**Calculated electron affinity, ionisation energy and minimum direct gap of films with (010) faces**

HSE06@PBE calculations in GPAW 26.7.0 give the electron affinity, ionisation energy and minimum direct gap of the 12 films with (010) faces listed here. Before these calculations, all structures had been relaxed with PBEsol.

| crystal | crystal structure | film | electron affinity (eV) | ionisation energy (eV) | minimum direct gap (eV) |
|---|---|---|---|---|---|
| Ge2SnTe2Se(010) | Cm | 10.4 Å | 4.009 | 4.70 | 0.9 |
| GeSnTe2(010) | Cm | 4.3 Å | 3.635 | 4.64 | 1.1 |
| Si2Ge2Cl(010) | – | 13 Å, H-capped, Cl at the surface | 5.024 | 5.93 | 1.2 |
| Al2Ga3As5(010) | Cm | 8.1 Å | 3.820 | 5.52 | 2.0 |
| Al3As2P(010) | Cc | 11.9 Å | 4.169 | 5.85 | 2.1 |
| Sn2PbO3(010) | P2_1/m | 7.9 Å | 3.294 | 4.84 | 2.3 |
| BaSn2PbS4(010) | – | 12 Å, Pb at the surface | 2.893 | 5.30 | 2.5 |
| GaAlP2(010) | Pmc2_1 | 6.7 Å | 3.437 | 5.96 | 2.6 |
| HfSnO4(010) | Cmmm | 13.7 Å | 5.058 | 8.72 | 3.7 |
| CaMgC2N4(010) | C2/m | 8.6 Å | 1.340 | 5.43 | 4.2 |
| AlHO2(010) | Pnma | 4.3 Å | 4.128 | 9.88 | 5.8 |
| Cs2BrClO6(010) | Cm | 6.4 Å | 1.513 | 7.45 | 5.9 |

At 5.9 eV, the minimum direct gap of Cs2BrClO6(010) is the largest in the table. At 0.9 eV, that of Ge2SnTe2Se(010) is the smallest. In most cases, the crystals with the larger minimum direct gap also have the higher ionisation energy. Exceptions exist. For BaSn2PbS4(010), the minimum direct gap is 2.5 eV and the ionisation energy 5.30 eV, for Si2Ge2Cl(010) they are 1.2 eV and 5.93 eV, so the minimum direct gap of BaSn2PbS4(010) is larger while its ionisation energy is lower. For AlHO2(010), minimum direct gap 5.8 eV and ionisation energy 9.88 eV, for Cs2BrClO6(010), 5.9 eV and 7.45 eV: close in minimum direct gap, clearly apart in ionisation energy.